The values below are calculated with r2SCAN+rVV10 in the unnamed plane-wave code and cover the net spin moment per atom, density of states near the Fermi level and work function of 6 films with (100) faces. We use crystal structures that were previously relaxed with PBEsol.

| crystal | crystal structure | film | net moment per atom (μB) | DOS within 0.2 eV of the Fermi level (states/eV per atom) | work function (eV) |
|---|---|---|---|---|---|
| LaFeSi(100) | P4/nmm | 4.0 Å | 0.34 | 0.46 | 2.9 |
| TiNbO4(100) | I-4m2 | 5.9 Å | 0.04 | 0.25 | 3.4 |
| MgMnGe(100) | P4/nmm | 3.8 Å | 1.20 | 0.59 | 4.0 |
| CaCo2P2(100) | I4/mmm | 7.6 Å | 0.00 | 0.48 | 4.2 |
| Co4Pd3(100) | – | 10 Å, Pd at the surface | 1.25 | 0.82 | 4.6 |
| VO2(100) | P4_2/mnm | 9.1 Å | 0.33 | 0.32 | 6.0 |

The data show a broad trend in which the net spin moment per atom is larger where the density of states near the Fermi level is higher. The tendency does not hold for CaCo2P2(100) and VO2(100). With a density of states near the Fermi level of 0.48 states/eV per atom, CaCo2P2(100) exceeds VO2(100) (0.32 states/eV per atom) in this respect, but its net spin moment per atom of 0.00 μB is smaller than that of VO2(100), which is 0.33 μB. The largest net spin moment per atom belongs to Co4Pd3(100), with 1.25 μB. At the other end, the net spin moment per atom of CaCo2P2(100) is smallest, with 0.00 μB.